Listed here are 16 crystals of three elements with their density, formation energy and minimum direct gap. The values come from calculations with r2SCAN, run in VASP.

| crystal | structure | density (g/cm³) | formation energy (eV/atom) | minimum direct gap (eV) |
|---|---|---|---|---|
| LaLuO3 | R-3c | 8.113 | -3.7890 | 4.4 |
| ZrMnO3 | R3c | 5.313 | -3.0259 | 2.9 |
| Si2SnO6 | C2 | 3.558 | -2.5210 | 4.3 |
| TiGeO3 | cubic perovskite | 4.874 | -2.1455 | 2.5 |
| WGeO5 | I4mm | 4.952 | -1.8640 | 2.6 |
| BSbO4 | I-4 | 4.139 | -1.7751 | 3.7 |
| MoTe3O12 | P4/mmm | 5.241 | -1.1556 | 0.7 |
| KTlO | C2/m | 6.120 | -1.1251 | 2.1 |
| In2CdS4 | I-4 | 4.263 | -0.7742 | 2.0 |
| Al4AsP3 | R3m | 2.719 | -0.7131 | 2.6 |
| NbRhGe | half-Heusler | 8.504 | -0.6671 | 1.3 |
| SnPb5S6 | C2/m | 7.079 | -0.6269 | 0.4 |
| ZnCd3Te4 | P-43m | 5.650 | -0.5571 | 1.3 |
| Ag2ICl | P3m1 | 5.069 | -0.4834 | 1.4 |
| SnPb3Te4 | Pm-3m | 7.578 | -0.4422 | 0.3 |
| RbLiH2 | P4/mmm | 1.986 | -0.0634 | 2.4 |

The formation energy and the minimum direct gap mostly move in opposite directions in this table. RbLiH2 runs against this tendency: its formation energy of -0.0634 eV/atom is higher than that of MoTe3O12 (-1.1556 eV/atom), yet its minimum direct gap, 2.4 eV, is larger than the 0.7 eV of MoTe3O12. Averaged over the 3 crystals that contain tellurium, the minimum direct gap is 0.8 eV, against 2.5 eV for the rest. Between SnPb3Te4, at 0.3 eV, and LaLuO3, at 4.4 eV, lie all other minimum direct gaps of the table.